We calculated the density, bulk modulus and mean nearest-neighbour distance of 9 crystals that contain lithium with MACE-MPA-0+D3(BJ), running the calculations in MACE 0.3.16. The table gathers the results. One column needs no calculation at all: the mean atomic mass comes straight from the formula.

```json
[
  {"crystal": "Li4I3Cl", "structure": "P3m1", "density (g/cm³)": 3.3, "bulk modulus (GPa)": 15.54, "mean nearest-neighbour distance (Å)": 2.578, "mean atomic mass (u)": 55.49},
  {"crystal": "Rb2LiFeF6", "structure": "P-3m1", "density (g/cm³)": 3.5, "bulk modulus (GPa)": 24.42, "mean nearest-neighbour distance (Å)": 2.188, "mean atomic mass (u)": 34.77},
  {"crystal": "LiHO", "structure": "P4/nmm", "density (g/cm³)": 1.5, "bulk modulus (GPa)": 31.31, "mean nearest-neighbour distance (Å)": 1.301, "mean atomic mass (u)": 7.98},
  {"crystal": "Li2PdH4", "structure": "I4/mmm", "density (g/cm³)": 3.3, "bulk modulus (GPa)": 34.19, "mean nearest-neighbour distance (Å)": 1.804, "mean atomic mass (u)": 17.76},
  {"crystal": "Li2PtH4", "structure": "I4/mmm", "density (g/cm³)": 5.5, "bulk modulus (GPa)": 38.19, "mean nearest-neighbour distance (Å)": 1.811, "mean atomic mass (u)": 30.43},
  {"crystal": "LiAgCl2", "structure": "P4/mmm", "density (g/cm³)": 3.9, "bulk modulus (GPa)": 39.96, "mean nearest-neighbour distance (Å)": 2.684, "mean atomic mass (u)": 46.43},
  {"crystal": "LiAuO", "structure": "I4/mmm", "density (g/cm³)": 9.3, "bulk modulus (GPa)": 79.55, "mean nearest-neighbour distance (Å)": 1.995, "mean atomic mass (u)": 73.30},
  {"crystal": "Li2CdSiO4", "structure": "C222_1", "density (g/cm³)": 3.8, "bulk modulus (GPa)": 80.02, "mean nearest-neighbour distance (Å)": 1.793, "mean atomic mass (u)": 27.30},
  {"crystal": "Li7Au2N3", "structure": "R-3m", "density (g/cm³)": 6.0, "bulk modulus (GPa)": 83.47, "mean nearest-neighbour distance (Å)": 2.019, "mean atomic mass (u)": 40.38}
]
```

Scanning the bulk modulus column, you will find the largest value for Li7Au2N3, at 83.47 GPa, and the smallest for Li4I3Cl, at 15.54 GPa. A crystal with a higher bulk modulus will, more often than not, also have a higher density. Li2CdSiO4 and Li2PtH4 run against this tendency. Li2CdSiO4 has the higher bulk modulus of the two (80.02 GPa and 38.19 GPa), while its density is lower (3.8 g/cm³ and 5.5 g/cm³). Even with nearly equal bulk modulus, at 79.55 GPa for LiAuO and 80.02 GPa for Li2CdSiO4, the two crystals differ clearly in density, which is 9.3 g/cm³ and 3.8 g/cm³. If we take only the crystals that contain oxygen, there are 3 of them, and their mean bulk modulus is 63.63 GPa. The remaining ones come to 39.30 GPa.